Calculated values of the longitudinal speed of sound and bulk modulus follow for 12 crystals of space group Cm. The method is SevenNet-l3i5, and the program is SevenNet.

| crystal | longitudinal speed of sound (km/s) | bulk modulus (GPa) |
|---|---|---|
| Al3In2CuO8 | 6.422 | 146.54 |
| ZnCdSn2O6 | 3.956 | 56.22 |
| In5BN6 | 5.655 | 135.65 |
| MgZnSi2O6 | 7.367 | 157.87 |
| AlGa2Cd3Bi3Te3 | 2.908 | 35.27 |
| NbVW2 | 4.899 | 248.23 |
| InPN2O | 5.746 | 101.49 |
| TaNbP2 | 6.189 | 202.47 |
| Mg3Pb3Se2S4 | 3.743 | 47.88 |
| MgZn5O6 | 6.021 | 127.51 |
| AlGa5PN5 | 6.614 | 137.22 |
| Al5GaPN5 | 8.623 | 159.73 |

Crystals with a higher longitudinal speed of sound mostly have a higher bulk modulus as well. An exception: AlGa5PN5, with a higher longitudinal speed of sound than NbVW2 (6.614 km/s against 4.899 km/s), has a bulk modulus of 137.22 GPa, which is lower than the 248.23 GPa of NbVW2.